The following table lists 7 sulfur-doped crystals together with their change in volume per atom, distance to the site's neighbours and substitution energy, values that were obtained from SevenNet-0 calculations carried out in SevenNet.

```
crystal,crystal structure,defect,change in volume (%),mean distance to neighbours (Å),substitution energy (eV)
Al4InSb5,R3m,"S-doped, cell of 30 atoms",-2.77,2.41,-0.745
In2AsP,P-4m2,"S-doped, cell of 32 atoms",-0.41,2.64,-0.516
HfC,I4/mmm,"S-doped, +0.5% biaxial strain in the (001) plane, cell of 32 atoms",0.92,2.46,-1.006
BaGeB2O6,R-3,"S-doped, cell of 40 atoms",3.07,1.81,3.980
Ge3Sn3N8,R3,"S-doped, cell of 28 atoms",3.80,2.41,0.804
ScAl5N6,R3,"S-doped, cell of 24 atoms",5.44,2.35,0.903
Ca3PbF8,Pm-3m,"S-doped, cell of 24 atoms",5.69,2.85,5.589
```

The highest substitution energy in the table is found for S-doped Ca3PbF8, namely 5.589 eV, and the lowest for S-doped HfC, namely −1.006 eV. On the whole, crystals with a larger change in volume per atom also tend to have a higher substitution energy, although the tendency is not without exceptions. The comparison between S-doped HfC and S-doped Al4InSb5 does not fit this picture. The change in volume per atom of S-doped HfC is 0.92 %, larger than the −2.77 % of S-doped Al4InSb5, but the substitution energy of S-doped HfC is lower, at −1.006 eV compared with −0.745 eV.

All defects are treated as neutral, with their energies given for the exchange of atoms with the pure elements.